Listed below are the Poisson's ratio, transverse speed of sound and volume per atom of 12 crystals of space group Pmm2. The values were calculated with LAMMPS at the EAM level. The values of the mean atomic mass are derived from the composition alone and are not results of the calculations.

```
crystal      Poisson's ratio  mean atomic mass (u)  transverse speed of sound (km/s)  volume per atom (Å³)
CoNi2Cu               0.3043                  60.0                               2.9                11.171
FeCo2Ni               0.3460                  58.1                               2.6                11.154
Fe3Co5                0.3485                  57.8                               2.8                11.265
Fe3CoNi4Pd4           0.3559                  73.9                               2.3                12.630
Fe4Ni2PdPt            0.3613                  80.3                               2.1                12.088
FeNiPdPt              0.3615                 104.0                               2.0                12.961
Ti7CoCu8              0.3669                  56.4                               2.2                14.449
FeCo2Pd               0.3699                  70.0                               2.2                12.228
Cu2AgPt               0.3706                 107.5                               1.6                13.604
CoNiPt2               0.3823                 126.9                               1.8                12.813
AgPtMo2               0.3931                 123.7                               1.6                16.679
FeCo2Pt               0.3977                  92.2                               1.8                11.601
```

A higher transverse speed of sound is generally accompanied by a lower Poisson's ratio, although the trend is not strict. An exception is provided by FeCo2Pd and FeNiPdPt: FeCo2Pd has the higher transverse speed of sound (2.2 km/s against 2.0 km/s), yet its Poisson's ratio is higher (0.3699 against 0.3615). Another deviation is observed for FeCo2Pt relative to Cu2AgPt. The transverse speed of sound of FeCo2Pt is higher, at 1.8 km/s compared with 1.6 km/s, whereas its Poisson's ratio is higher, at 0.3977 compared with 0.3706. Averaged over the 6 crystals that contain platinum, the transverse speed of sound amounts to 1.8 km/s. The average over the rest of the table is 2.5 km/s. In the series FeCo2Ni 2.6 km/s, FeCo2Pd 2.2 km/s, FeCo2Pt 1.8 km/s, where a single element is replaced by the next member down its group, the transverse speed of sound decreases at every step.